Calculations with PBE in CP2K 2026.2 supplied the change in volume per atom and density of states near the Fermi level of the 17 point defects in crystals that contain ruthenium shown in the table.

<table>
<tr><th>crystal</th><th>crystal structure</th><th>defect</th><th>change in volume (%)</th><th>DOS within 0.4 eV of the Fermi level (states/eV per atom)</th></tr>
<tr><td>Ru5Si4Ge</td><td>R-3m</td><td>8.33% Al</td><td>0.09</td><td>0.19</td></tr>
<tr><td>ZrTiRuN3</td><td>P3m1</td><td>8.33% S</td><td>6.86</td><td>0.33</td></tr>
<tr><td>RuSi</td><td>CsCl type</td><td>12.5% Pd</td><td>1.50</td><td>0.36</td></tr>
<tr><td>Ir3RuO8</td><td>C2/m</td><td>12.5% N</td><td>−0.09</td><td>0.45</td></tr>
<tr><td>Al6Cu2Ru</td><td>Cmmm</td><td>8.33% Pb</td><td>4.10</td><td>0.46</td></tr>
<tr><td>Al4NiIr2Ru</td><td>R-3m</td><td>25% Fe</td><td>−0.02</td><td>0.48</td></tr>
<tr><td>TiRuO4</td><td>P-42_1m</td><td>6.25% N</td><td>1.30</td><td>0.52</td></tr>
<tr><td>RhRuO4</td><td>P2_1/c</td><td>12.5% As</td><td>14.40</td><td>0.54</td></tr>
<tr><td>SrNbRu2Si2</td><td>P4mm</td><td>12.5% Bi</td><td>1.66</td><td>0.64</td></tr>
<tr><td>LaRu2P2</td><td>I4/mmm</td><td>25% Ag</td><td>3.45</td><td>0.68</td></tr>
<tr><td>RuO2</td><td>P4_2/mnm</td><td>Al-doped, cell of 24 atoms</td><td>−1.67</td><td>0.68</td></tr>
<tr><td>TiVRuC</td><td>P-3m1</td><td>12.5% Ir</td><td>0.04</td><td>0.73</td></tr>
<tr><td>LaRu3B2</td><td>P6/mmm</td><td>16.7% Y</td><td>−0.54</td><td>0.73</td></tr>
<tr><td>CuRu3</td><td>P-6m2</td><td>11.1% Ag</td><td>1.03</td><td>0.79</td></tr>
<tr><td>RuRe</td><td>P3m1</td><td>20% Pt</td><td>1.10</td><td>0.83</td></tr>
<tr><td>AlCuRu2</td><td>Pmn2_1</td><td>25% Ge</td><td>0.38</td><td>1.01</td></tr>
<tr><td>NiRu</td><td>R-3m</td><td>25% Pt, −0.8% biaxial strain in the (0001) plane</td><td>3.62</td><td>1.38</td></tr>
</table>

The density of states near the Fermi level is highest for NiRu with 25% Pt, with 1.38 states/eV per atom, and lowest for Ru5Si4Ge with 8.33% Al, with 0.19 states/eV per atom. The table shows no clear relation between the density of states near the Fermi level and the change in volume per atom. The mean density of states near the Fermi level is 0.40 states/eV per atom for the 3 crystals that contain silicon and 0.69 states/eV per atom for all other crystals in the table.